**Computed Poisson's ratio, density and band gap for crystals of space group Pm-3m that contain fluorine**

Using VASP with PBEsol, the Poisson's ratio, density and band gap were calculated for 12 crystals of space group Pm-3m that contain fluorine, and the results are collected below. With PBEsol, calculated band gaps tend to fall below those obtained by measurement.

```
crystal  Poisson's ratio  density (g/cm³)  band gap (eV)
K3TeF             0.2269            3.077            2.5
K4H3F             0.2192            1.782            3.3
BaCd3F8           0.3892            5.973            3.3
Na4H3F            0.1960            1.780            3.7
Rb4IF3            0.2745            3.360            4.3
Na4IF3            0.2584            2.892            4.5
K4IF3             0.2652            2.512            4.5
Rb4BrF3           0.2780            3.489            4.8
Cs3KF4            0.3081            4.274            5.1
Ba3PbF8           0.3308            5.725            5.4
Sr3CaF8           0.2987            4.112            6.8
SrCa3F8           0.2973            3.561            7.0
```

The table shows a tendency for Poisson's ratio and density to increase together: where the Poisson's ratio is higher, the density is mostly higher. The tendency does not hold for K4IF3 compared with K3TeF. Although the Poisson's ratio of K4IF3 is higher, 0.2652 as opposed to 0.2269, its density of 2.512 g/cm³ is lower than the 3.077 g/cm³ of K3TeF. The Poisson's ratio increases monotonically along the series Na4IF3 0.2584, K4IF3 0.2652, Rb4IF3 0.2745, in which only one element changes down its group.